### Table of elastic constant C13 and density for crystals of space group R-3

We list 9 crystals of space group R-3 in the table below. Each row shows the elastic constant C13 and density of one crystal. These values were computed with r2SCAN in the unnamed plane-wave code.

```
crystal    C13 (GPa)  density (g/cm³)
Lu3GaO6          131            8.992
La2MnZnO6        114            6.964
GaInO3           127            6.941
GaIn3O6           79            6.839
ZnGeO3           104            6.264
TiNiO3           126            5.132
PdSnBr6           19            5.063
PdSnH6             9            4.205
MnNiF6            36            4.140
```

The table shows a tendency. The density mostly grows with the elastic constant C13. TiNiO3 and GaIn3O6 go against this tendency. The elastic constant C13 of TiNiO3 is higher, at 126 GPa against 79 GPa. Yet its density is lower, at 5.132 g/cm³ against 6.839 g/cm³.